Using the unnamed code with PBE+D3(BJ), volume per atom and formation energy were calculated for 13 crystals that contain tin. The table gives the results. Mean atomic masses come from the formulas, not from the calculations.

| crystal | structure | volume per atom (Å³) | mean atomic mass (u) | formation energy (eV/atom) |
|---|---|---|---|---|
| Sn4Te3Se2S3 | Pm | 26.555 | 93 | −0.2925 |
| SnTeS | P3m1 | 26.457 | 93 | −0.2484 |
| SnSe2 | CdI2 type | 25.573 | 92 | −0.3708 |
| ZrTiSnSe6 | Cm | 23.747 | 81 | −0.8961 |
| Sn2SeS3 | P2_1/m | 23.421 | 69 | −0.4944 |
| PtSnSe4 | P3m1 | 23.089 | 105 | −0.3529 |
| HfSn2SeS5 | P3m1 | 22.808 | 73 | −0.8889 |
| TiNbSnSe6 | Cm | 22.511 | 81 | −0.7351 |
| TaSn2Se2S4 | P3m1 | 22.104 | 78 | −0.6174 |
| Zr2TaSnSe3S5 | P3m1 | 21.796 | 73 | −0.9803 |
| VSnS4 | P-3m1 | 19.652 | 50 | −0.6650 |
| CdSnO2 | Imma | 17.045 | 66 | −1.0398 |
| MgSnO3 | P4mm | 13.898 | 38 | −1.7840 |

At −0.2484 eV/atom, the formation energy of SnTeS is the highest in the set, while MgSnO3 sits at the bottom with −1.7840 eV/atom. Sorting by formation energy puts the crystals roughly, but not strictly, in order of rising volume per atom. TaSn2Se2S4 and ZrTiSnSe6 go against this: TaSn2Se2S4 has the higher formation energy (−0.6174 eV/atom against −0.8961 eV/atom), yet its volume per atom is smaller, 22.104 Å³ against 23.747 Å³. Here too the tendency breaks down. With −0.6650 eV/atom, VSnS4 has a higher formation energy than HfSn2SeS5 (−0.8889 eV/atom). Its volume per atom of 19.652 Å³ is nonetheless smaller than the 22.808 Å³ found for HfSn2SeS5.